## Table of maximum shift of a host atom and defect formation energy for carbon vacancies in crystals that contain carbon

The maximum shift of a host atom and defect formation energy of 19 carbon vacancies in crystals that contain carbon were calculated with PBEsol, using GPAW 26.7.0, and are collected in the table.

```
crystal	crystal structure	defect	max. shift of a host atom (Å)	defect formation energy (eV)
Si4GeC	Imm2	C vacancy, cell of 29 atoms	0.251	0.8
Si5GeC6	P3m1	C vacancy (site 4 of 6), cell of 47 atoms	0.128	3.9
Hf5NbC6	P-3m1	C vacancy (site 1 of 3), cell of 47 atoms	0.071	1.5
SiGe3C4	Cm	C vacancy (site 4 of 4), cell of 31 atoms	0.161	2.4
HfTaC2	P4/mmm	C vacancy (next to 4 Hf and 2 Ta), cell of 31 atoms	0.136	1.2
Al2CS	R-3m	C vacancy, cell of 27 atoms	0.135	1.9
Si5C	Imm2	C vacancy, cell of 29 atoms	0.463	1.7
YCI	–	C vacancy, sheet, cell of 23 atoms	0.635	0.4
TiSi4C5	R3m	C vacancy (site 5 of 5), cell of 39 atoms	0.067	3.3
In2CS	R3m	C vacancy, cell of 27 atoms	0.774	-0.8
Al4C3	R-3m	C vacancy (6-fold site), −1.5% biaxial strain in the (0001) plane, cell of 27 atoms	0.025	2.7
Al8Si3C3	Cm	C vacancy (site 3 of 3), cell of 27 atoms	0.661	1.2
Si7SnC8	Cm	C vacancy (site 5 of 8), cell of 31 atoms	0.089	4.1
Si2Ge3C	Cm	C vacancy (next to 1 Ge and 3 Si), cell of 35 atoms	1.272	-0.8
WSiC2	P3m1	C vacancy (next to 1 Si and 3 W), cell of 31 atoms	0.213	0.7
Si5SnC6	Pm	C vacancy (site 5 of 6), cell of 23 atoms	0.184	1.3
Si5Ge2C3	C2	C vacancy (site 1 of 2), cell of 29 atoms	1.245	2.2
SnC	I-4m2	C vacancy, −1.5% biaxial strain in the (001) plane, cell of 31 atoms	0.241	2.0
SiGe2C	Pmn2_1	C vacancy, cell of 31 atoms	0.323	1.4
```

There is a general tendency for the maximum shift of a host atom to decrease as the defect formation energy increases. The tendency does not hold for the C vacancy in Si5Ge2C3 and the C vacancy in WSiC2. Although the C vacancy in Si5Ge2C3 has the higher defect formation energy of the two (2.2 eV, 0.7 eV), its maximum shift of a host atom of 1.245 Å is larger than the 0.213 Å of the C vacancy in WSiC2. At 1.272 Å, the maximum shift of a host atom of the C vacancy in Si2Ge3C is the largest in the table. That of the C vacancy in Al4C3, 0.025 Å, is the smallest.